Table of elastic constant C13 and mean nearest-neighbour distance for crystals of space group P3m1

This table gives elastic constant C13 and mean nearest-neighbour distance for 11 crystals of space group P3m1. The values are not measured. They were calculated with CHGNet 0.3.0, using the chgnet package.

<table>
<tr><th>crystal</th><th>C13 (GPa)</th><th>mean nearest-neighbour distance (Å)</th></tr>
<tr><td>ZnSiN2</td><td>91.51</td><td>1.797</td></tr>
<tr><td>ZnGeN2</td><td>74.34</td><td>1.890</td></tr>
<tr><td>Si2C</td><td>100.88</td><td>1.968</td></tr>
<tr><td>MgCo2O3</td><td>69.96</td><td>1.995</td></tr>
<tr><td>Mg5CoO6</td><td>81.19</td><td>1.999</td></tr>
<tr><td>GaInN2</td><td>85.88</td><td>2.014</td></tr>
<tr><td>ZnSnN2</td><td>67.61</td><td>2.059</td></tr>
<tr><td>MgCd3Sn4O8</td><td>31.99</td><td>2.097</td></tr>
<tr><td>Si2Ge</td><td>48.86</td><td>2.393</td></tr>
<tr><td>Si2Sn</td><td>48.58</td><td>2.496</td></tr>
<tr><td>Ga3SbAs2</td><td>36.03</td><td>2.528</td></tr>
</table>

When the crystals are compared by elastic constant C13, those with a higher elastic constant C13 mostly have a smaller mean nearest-neighbour distance. The tendency does not hold for GaInN2 and ZnGeN2. For GaInN2, the elastic constant C13 is 85.88 GPa and the mean nearest-neighbour distance is 2.014 Å. For ZnGeN2, they are 74.34 GPa and 1.890 Å. So GaInN2 has the higher elastic constant C13 but the larger mean nearest-neighbour distance. The series ZnSiN2 91.51 GPa, ZnGeN2 74.34 GPa, ZnSnN2 67.61 GPa differs in one element only, which moves down a group of the periodic table. Along the series the elastic constant C13 decreases at every step. Split the table in two groups. The 3 crystals that contain tin have a mean elastic constant C13 of 49.39 GPa, and all others have a mean of 73.58 GPa. The highest elastic constant C13 in the table belongs to Si2C (100.88 GPa), and the lowest to MgCd3Sn4O8 (31.99 GPa).